# Calculated distance to the site's neighbours and change in volume per atom of point defects in crystals that contain molybdenum

This exercise uses 12 point defects in crystals that contain molybdenum. Their distance to the site's neighbours and change in volume per atom come from calculations with SevenNet-0 in SevenNet 0.13.0.

| crystal | crystal structure | defect | mean distance to neighbours (Å) | change in volume (%) |
|---|---|---|---|---|
| Re2MoO9 | Cmmm | N-doped, cell of 24 atoms | 1.87 | 0.34 |
| HfMoC | P3m1 | Mn-doped, cell of 27 atoms | 2.08 | -2.38 |
| Nb3Mo3N4 | P4mm | 12.5% C | 2.17 | 0.32 |
| Mo | bcc | Ni-doped, cell of 32 atoms | 2.70 | -0.73 |
| TaMoN2 | P3m1 | 6.25% C | 2.20 | 0.63 |
| SrMoO4 | I4_1/a | V-doped, cell of 24 atoms | 1.75 | -0.69 |
| NbAl10Mo | P312 | Ga-doped, cell of 36 atoms | 2.83 | 0.07 |
| MoSi2 | Fmmm | Mn-doped, +0.75% biaxial strain in the (110) plane, cell of 27 atoms | 2.55 | -1.05 |
| Co3Mo | P6_3/mmc | Nb-doped, cell of 24 atoms | 2.58 | 0.81 |
| MoN | P6_3mc | 12.5% Ir | 2.27 | 1.02 |
| CaMoO4 | I4_1/a | P-doped, cell of 24 atoms | 2.15 | 5.73 |
| MoSiC2 | P3m1 | 4.17% P | 2.26 | 2.31 |

In this table, knowing the distance to the site's neighbours does not tell us much about the change in volume per atom. Nb3Mo3N4 with 12.5% C and P-doped CaMoO4 have nearly the same distance to the site's neighbours, 2.17 Å and 2.15 Å. Their change in volume per atom differs clearly: 0.32 % against 5.73 %.